**Change in volume per atom and distance to the site's neighbours computed for a set of point defects in crystals that contain oxygen**

For 13 point defects in crystals that contain oxygen, the change in volume per atom and distance to the site's neighbours were calculated with MACE-MPA-0 in MACE and are given in the table.

```
crystal      crystal structure                      defect  change in volume (%)  mean distance to neighbours (Å)
Li3TaO4                   C2/c   S-doped, cell of 32 atoms                   6.2                           2.3300
ZnGa2O4                 spinel   P-doped, cell of 28 atoms                   4.1                           2.2374
Zn2Sn3O8                P6_3mc  In-doped, cell of 26 atoms                   2.6                           2.2168
TiO                      P-62m                    16.7% Pb                  18.0                           2.6016
Zr2HfSnS2O6               Fmm2  Cu-doped, cell of 24 atoms                   5.2                           2.1245
AlH6ClO4                  C2/c   I-doped, cell of 48 atoms                   5.7                           2.5111
TiSiO4                    Cmmm   N-doped, cell of 24 atoms                   1.0                           1.8707
Cu3Sn4O12                 Im-3                    12.5% Ge                  -2.0                           1.9619
La3GaO                   Pm-3m  Cl-doped, cell of 40 atoms                   3.1                           2.6705
BaSrTi2O6                 I4mm  Nb-doped, cell of 30 atoms                   0.7                           2.0222
SnSiO4                  C222_1  Ga-doped, cell of 24 atoms                  -0.1                           1.8450
MgZnSi2O6                   R3  In-doped, cell of 40 atoms                   4.5                           2.1302
ZnCdW2O8                    P2                     6.25% N                   0.0                           2.1516
```

The distance to the site's neighbours and the change in volume per atom tend to rise together across the table. An exception appears when In-doped Zn2Sn3O8 is compared with Cu-doped Zr2HfSnS2O6. With a distance to the site's neighbours of 2.2168 Å against 2.1245 Å, In-doped Zn2Sn3O8 has the larger distance to the site's neighbours, while its change in volume per atom (2.6 %) is smaller than that of Cu-doped Zr2HfSnS2O6 (5.2 %).

Among these crystals, the distance to the site's neighbours is largest for Cl-doped La3GaO (2.6705 Å) and smallest for Ga-doped SnSiO4 (1.8450 Å). The mean distance to the site's neighbours is 1.9486 Å for the 3 crystals that contain silicon and 2.2828 Å for the others.